### Computed ionisation energy and band gap for a set of films that contain magnesium

The following values of ionisation energy and band gap for 12 films that contain magnesium are calculated, not measured. The calculations used HSE06@PBE as implemented in GPAW 26.7.0. These calculations start from structures that had already been relaxed with PBEsol.

```
crystal,crystal structure,film,ionisation energy (eV),band gap (eV)
MgZnO2(11-20),R3m,6.5 Å,7.07,3.796
MgGeN2(100),Pna2_1,13.7 Å,5.76,2.707
Mg2As2O7(110),C2/m,15.3 Å,9.02,5.402
MgCdTe2(11-20),P3m1,6.9 Å,6.05,2.925
MgTe(10-10),P6_3mc,3.9 Å,6.32,3.643
MgGeAs2(010),Pna2_1,4.2 Å,5.80,1.952
MgZn2O3(010),Imm2,14.5 Å,7.66,3.348
Mg2Si(111),antifluorite,18.3 Å,3.50,0.829
Na2MgCl4(100),Pbam,13.7 Å,7.79,5.252
MgO(110),rock salt,7.4 Å,5.94,3.530
Mg2OsH6(111),Fm-3m,15.3 Å,5.98,4.558
MgZnSe2(11-20),R3m,8.2 Å,6.63,3.246
```

As a rule, though not always, a higher ionisation energy comes with a larger band gap. Compare MgZn2O3(010) and Mg2OsH6(111): the ionisation energy is higher for MgZn2O3(010) (7.66 eV as opposed to 5.98 eV), yet the band gap of MgZn2O3(010) is smaller, at 3.348 eV against 4.558 eV. In terms of band gap, Mg2As2O7(110) comes top with 5.402 eV and Mg2Si(111) bottom with 0.829 eV. With nearly identical ionisation energy (7.66 eV for MgZn2O3(010), 7.79 eV for Na2MgCl4(100)), the two crystals still show a clear difference in band gap: 3.348 eV and 5.252 eV respectively.